# Table of density, Debye temperature and Poisson's ratio for crystals of four elements

Calculations with PET-MAD-S 1.6 in UPET gave the density, Debye temperature and Poisson's ratio of 9 crystals of four elements, which are collected in the table below. Calculations of this type could not tell whether each of the crystals was possible to make, and a number of them existed only on paper.

```
crystal	density (g/cm³)	elastic Debye temperature (K)	Poisson's ratio
Mg10TeSe8S (Cm)	3.224	260.17	0.33
Si4Ge5Sn2C (Cm)	4.699	363.27	0.26
Ti6AlInC2 (Fm-3m)	5.083	512.74	0.29
MgCd5TeSe5 (Cm)	5.224	187.55	0.35
ScAlIn2N4 (Cm)	5.342	476.89	0.32
Zn2GaIn3Te8 (C2)	5.593	184.94	0.24
Li2HgPbTe4 (I-42m)	5.749	125.61	0.35
Bi4SeS3I4 (Pm)	6.337	111.62	0.28
AuPdSnSb (P3m1)	10.307	150.61	0.40
```

The table showed a tendency for the Debye temperature to be lower in crystals where the density was higher. This tendency did not hold for Ti6AlInC2 and Mg10TeSe8S. Although Ti6AlInC2 had the higher density (5.083 g/cm³ against 3.224 g/cm³), its Debye temperature of 512.74 K was higher than the 260.17 K of Mg10TeSe8S. The highest density in the table was that of AuPdSnSb (10.307 g/cm³), and the lowest was that of Mg10TeSe8S (3.224 g/cm³).